### A comparison of crystals that contain thorium by volume per atom, formation energy and density

In the table I have put together the volume per atom, formation energy and density of 7 crystals that contain thorium. I calculated every value myself in the unnamed code at the PBEsol level.

```
crystal   structure  volume per atom (Å³)  formation energy (eV/atom)  density (g/cm³)
ThAl4C4        I4/m                  12.4                      −0.230              5.8
ThCr2B6        Immm                   9.3                      −0.646              8.0
Th2P2SeS       P4mm                  21.6                      −1.549              8.2
ThCu2Ge2     I4/mmm                  17.1                      −0.532              9.8
ThGd2Fe9        R3m                  14.5                      −0.024             10.0
ThAlIr        P-62m                  20.1                      −0.926             12.4
Th3Tl5         Cmcm                  27.5                      −0.223             13.0
```

There is a rough trend in the table. The crystals with a higher density usually also have a larger volume per atom. I noticed at least one case that does not fit. With 10.0 g/cm³, the density of ThGd2Fe9 is higher than the 8.2 g/cm³ of Th2P2SeS, but the volume per atom of ThGd2Fe9 is smaller, at 14.5 Å³ against 21.6 Å³. In this report, density is calculated as the mean atomic mass in u divided by the volume per atom in Å³, multiplied by 1.6605 to obtain g/cm³. Of all the crystals in the table, Th3Tl5 has the highest density (13.0 g/cm³) and ThAl4C4 the lowest (5.8 g/cm³).